**Sheets that contain indium: layer spacing and mean nearest-neighbour distance**

This entry collects calculated values of the layer spacing and mean nearest-neighbour distance for 11 sheets that contain indium. All calculations were carried out in CP2K at the LDA level.

```
crystal	form	layer spacing (Å)	mean nearest-neighbour distance (Å)
InBiSe3	2 layers	9.23	2.7452
YInCl2	turned 180°, Cl over In	8.71	2.6977
GaInTeSe	3 layers	8.23	2.6101
GaInS2	2 layers	7.83	2.4121
InSbTe2Se	3 layers	9.52	2.8878
In2SeS	parallel, S over a hollow	8.08	2.5646
InS	3 layers	7.97	2.5023
In2GeTe4	2 layers	13.29	2.8711
GaInSeS	3 layers	7.91	2.4759
InTe	2 layers	8.67	2.7835
InSbTe3	2 layers	9.78	2.9558
```

For most pairs of crystals in the table, the one with the larger mean nearest-neighbour distance also has the larger layer spacing. An exception is InSbTe2Se compared with In2GeTe4: its mean nearest-neighbour distance is larger, 2.8878 Å against 2.8711 Å, yet its layer spacing, 9.52 Å, is smaller than the 13.29 Å of In2GeTe4. InSbTe2Se and In2GeTe4 have nearly the same mean nearest-neighbour distance, 2.8878 Å and 2.8711 Å, yet differ clearly in layer spacing, with 9.52 Å against 13.29 Å.